This log entry collects the formation energy, Debye temperature, Poisson's ratio and shear modulus of 9 crystals of space group Cm, calculated at the PET-MAD-S 1.6+D3(BJ) level in UPET 0.3.1. Caveat: calculations of this kind say nothing about whether each of these crystals can be made. Some exist only on paper.

```
crystal	formation energy (eV/atom)	elastic Debye temperature (K)	Poisson's ratio	shear modulus (GPa)
Ga3In3Sb2N4	-0.083	266	0.3568	28.5
Al2B3As3P2	-0.195	576	0.2070	75.9
AlGaIn3Sb5	-0.202	216	0.2857	23.2
AlGaIn2Sb4	-0.203	221	0.2846	23.7
Al2Ga2InAs5	-0.482	321	0.2614	37.2
Zn2BeHg3Se6	-0.500	199	0.3367	20.4
ZnCd2Te3	-0.542	175	0.3334	16.0
Al5InAs2P4	-0.600	420	0.2678	41.7
Al2Ga2InN5	-0.962	645	0.2659	105.4
```

Here Debye temperature and shear modulus rank the crystals identically, from first to last. The 6 crystals that contain aluminium have a mean Debye temperature of 400 K, against 213 K for the rest. At the top of the range sits Al2Ga2InN5, with a Debye temperature of 645 K. ZnCd2Te3 is at the bottom with 175 K.